Mean nearest-neighbour distance, density and formation energy of crystals that contain tantalum

The numbers in this table are calculated, not measured: mean nearest-neighbour distance, density and formation energy for 8 crystals that contain tantalum, from PBE runs in VASP 6.6.1. The column for mean atomic mass is just taken from the formula, no calculation involved.

| crystal | structure | mean nearest-neighbour distance (Å) | mean atomic mass (u) | density (g/cm³) | formation energy (eV/atom) |
|---|---|---|---|---|---|
| K2TaVO6 | P4mm | 2.0288 | 40.61 | 4.5 | -2.440 |
| ZrTaN | P4/nmm | 2.2234 | 95.39 | 10.6 | -0.732 |
| TaAs2 | I4/mmm | 2.7832 | 110.26 | 10.8 | -0.234 |
| TaAlN2 | P-6 | 2.0337 | 58.99 | 9.0 | -0.753 |
| Ti3Ta3Si2B | P31m | 2.5209 | 83.71 | 9.2 | -0.587 |
| Ti2Ta2CN | Cmm2 | 2.1093 | 80.61 | 10.1 | -0.870 |
| TaW3O8 | Pmmm | 1.9998 | 71.71 | 10.4 | -2.014 |
| TaSbS5 | Pm | 2.3214 | 66.14 | 3.0 | -0.379 |

Roughly speaking, formation energy follows mean nearest-neighbour distance: a larger mean nearest-neighbour distance mostly goes with a higher formation energy. Not every pair follows it. For K2TaVO6 the mean nearest-neighbour distance is 2.0288 Å and for TaW3O8 it is 1.9998 Å, but the formation energy of K2TaVO6 (-2.440 eV/atom) is lower than that of TaW3O8 (-2.014 eV/atom). The formation energy runs from -2.440 eV/atom for K2TaVO6 up to -0.234 eV/atom for TaAs2. A close match in mean nearest-neighbour distance doesn't mean a close formation energy. Compare K2TaVO6 (2.0288 Å, -2.440 eV/atom) with TaAlN2 (2.0337 Å, -0.753 eV/atom).